The workflow computed product of resistivity and mean free path, formation energy and basal-plane Drude plasma energy for 6 crystals of two elements. It used optB86b-vdW as the method and VASP as the program. The results are collected in the following table.

<table>
<tr><th>crystal</th><th>resistivity × mean free path (×10⁻¹⁶ Ω m²)</th><th>formation energy (eV/atom)</th><th>basal-plane Drude plasma energy (eV)</th></tr>
<tr><td>CuIr (P4/mmm)</td><td>4.45</td><td>0.273</td><td>8.0</td></tr>
<tr><td>NiW (P4/mmm)</td><td>6.43</td><td>0.059</td><td>7.1</td></tr>
<tr><td>NiCu (P4/mmm)</td><td>6.73</td><td>0.044</td><td>6.1</td></tr>
<tr><td>ZnNi (P4/mmm)</td><td>9.78</td><td>−0.264</td><td>5.5</td></tr>
<tr><td>NbIr (P4/mmm)</td><td>5.81</td><td>−0.556</td><td>7.9</td></tr>
<tr><td>AlNi (CsCl type)</td><td>7.32</td><td>−0.668</td><td>7.3</td></tr>
</table>

For ZnNi, the product of resistivity and mean free path is 9.78 ×10⁻¹⁶ Ω m². No other crystal in the table reaches this value. At the other end, CuIr has the smallest product of resistivity and mean free path, 4.45 ×10⁻¹⁶ Ω m². Crystals with a higher basal-plane Drude plasma energy mostly have a smaller product of resistivity and mean free path. AlNi and NiW are an example of an exception. Although the basal-plane Drude plasma energy of AlNi is higher, at 7.3 eV against 7.1 eV, its product of resistivity and mean free path is larger, at 7.32 ×10⁻¹⁶ Ω m² against 6.43 ×10⁻¹⁶ Ω m².